The minimum direct gap and surface energy in the following table were computed in FLEUR with PBE, for 9 films with (0001) faces.

```
crystal      crystal structure    film  minimum direct gap (eV)  surface energy (J/m²)
LaCl3(0001)             P6_3/m   8.8 Å                    3.638                   0.27
Lu2O3(0001)              P-3m1  17.3 Å                    3.734                   0.62
La2O3(0001)              P-3m1  12.4 Å                    4.103                   0.63
Y2O3(0001)               P-3m1   5.9 Å                    4.081                   0.69
GaP(0001)                 R-3m   6.4 Å                    2.115                   0.75
AlN(0001)             P6_3/mmc   6.3 Å                    3.815                   0.77
MgO(0001)             P6_3/mmc  12.7 Å                    3.386                   0.78
In2O3(0001)               R-3c   9.8 Å                    1.345                   1.02
HfC(0001)             P6_3/mmc   9.3 Å                    0.494                   1.61
```

Looking down the columns, the crystals with the higher surface energy usually have the smaller minimum direct gap. This does not hold for Y2O3(0001) and LaCl3(0001). Although Y2O3(0001) has a higher surface energy, 0.69 J/m² against 0.27 J/m², its minimum direct gap of 4.081 eV is larger than the 3.638 eV of LaCl3(0001). La2O3(0001) has the largest minimum direct gap in the table, 4.103 eV, and HfC(0001) the smallest, 0.494 eV.